# Table of ionisation energy, surface energy, electron affinity and mean nearest-neighbour distance for films that contain palladium

8 films that contain palladium. Columns: ionisation energy, surface energy, electron affinity and mean nearest-neighbour distance. Values calculated with PBEsol, run in Quantum ESPRESSO.

```json
[
  {"crystal": "PdRuSi2(001)", "crystal structure": "P2_1", "film": "4.7 Å", "ionisation energy (eV)": 4.8, "surface energy (J/m²)": 1.4, "electron affinity (eV)": 4.76, "mean nearest-neighbour distance (Å)": 2.41},
  {"crystal": "PdAs2(001)", "crystal structure": "Pa-3", "film": "6.0 Å", "ionisation energy (eV)": 4.9, "surface energy (J/m²)": 0.9, "electron affinity (eV)": 4.82, "mean nearest-neighbour distance (Å)": 2.40},
  {"crystal": "PdSeS(100)", "crystal structure": "Pca2_1", "film": "8.5 Å", "ionisation energy (eV)": 5.2, "surface energy (J/m²)": 0.7, "electron affinity (eV)": 5.07, "mean nearest-neighbour distance (Å)": 2.27},
  {"crystal": "Sr2PdO3(001)", "crystal structure": "Immm", "film": "12.7 Å", "ionisation energy (eV)": 2.9, "surface energy (J/m²)": 0.7, "electron affinity (eV)": 2.59, "mean nearest-neighbour distance (Å)": 2.17},
  {"crystal": "PdF4(100)", "crystal structure": "I4_1md", "film": "13.2 Å", "ionisation energy (eV)": 8.7, "surface energy (J/m²)": 0.6, "electron affinity (eV)": 8.73, "mean nearest-neighbour distance (Å)": 1.90},
  {"crystal": "K2PdO2(010)", "crystal structure": "Immm", "film": "5.3 Å", "ionisation energy (eV)": 1.6, "surface energy (J/m²)": 0.5, "electron affinity (eV)": 1.52, "mean nearest-neighbour distance (Å)": 2.20},
  {"crystal": "Ba2PdO3(001)", "crystal structure": "Immm", "film": "13.2 Å", "ionisation energy (eV)": 2.3, "surface energy (J/m²)": 0.5, "electron affinity (eV)": 2.27, "mean nearest-neighbour distance (Å)": 2.24},
  {"crystal": "Rb2PdC2(11-20)", "crystal structure": "P-3m1", "film": "10.7 Å", "ionisation energy (eV)": 2.4, "surface energy (J/m²)": 0.3, "electron affinity (eV)": 1.21, "mean nearest-neighbour distance (Å)": 2.08}
]
```

Of all entries, PdRuSi2(001) has the largest mean nearest-neighbour distance and PdF4(100) the smallest (2.41 Å and 1.90 Å). Where the mean nearest-neighbour distance is larger, the surface energy is mostly higher too.

Counterexample: mean nearest-neighbour distance of Ba2PdO3(001) is larger than that of Sr2PdO3(001) (2.24 Å, 2.17 Å), yet the surface energy of Ba2PdO3(001) is lower (0.5 J/m², 0.7 J/m²). Similar mean nearest-neighbour distance, different surface energy: PdRuSi2(001) (2.41 Å, 1.4 J/m²) and PdAs2(001) (2.40 Å, 0.9 J/m²).